# Calculated change in volume per atom and distance to the site's neighbours for point defects in crystals that contain gallium

For this report, 18 point defects in crystals that contain gallium were studied. Their change in volume per atom and distance to the site's neighbours, as calculated with CHGNet 0.3.0 in the chgnet package, are shown in the table.

```
crystal,crystal structure,defect,change in volume (%),mean distance to neighbours (Å)
GaInAsP,R3m,"Pb-doped, cell of 28 atoms",3.2,2.7820
Ga2InSbAs2,P3m1,12.5% Cd,1.3,2.7616
GaSb,zinc blende,"Ag-doped, cell of 32 atoms",-0.2,2.7439
Ga2Cu,P4/mmm,"12.5% Pt, −0.75% biaxial strain in the (001) plane",0.9,2.7161
Ga2In4Sb3P3,Pmm2,"Ge-doped, cell of 24 atoms",-1.7,2.6770
GaRu,P4/mmm,"25% In, −1.5% biaxial strain in the (001) plane",5.1,2.6650
AlGa5P6,P3m1,20% Sn,4.3,2.6044
GaCuSeS,Cc,"12.5% Cd, +0.75% biaxial strain in the (001) plane",2.4,2.5986
Ga3AlAs4,Amm2,25% Ge,0.6,2.5137
Al2GaAs3,P3m1,"S-doped, cell of 24 atoms",-0.9,2.4931
Ga3Fe,P4_2/mnm,12.5% Mn,-0.9,2.4864
GaInN2,Pmn2_1,12.5% S,8.6,2.4441
AlGaS3,C2/m,25% Ge,0.5,2.3455
Al2GaInO6,R3,"Pb-doped, cell of 40 atoms",4.0,2.3258
ScGaIn2O6,R3,"Pb-doped, cell of 40 atoms",3.2,2.2983
Ga2O3,C2/m,25% Hg,8.1,2.1675
GaN,wurtzite,"C-doped, cell of 36 atoms",0.6,1.9510
Al7GaN8,Pm,6.25% C,1.4,1.9326
```

Of the crystals in the table, Pb-doped GaInAsP has the largest distance to the site's neighbours, at 2.7820 Å, and Al7GaN8 with 6.25% C has the smallest distance to the site's neighbours, at 1.9326 Å. No clear tendency links the distance to the site's neighbours to the change in volume per atom in these results.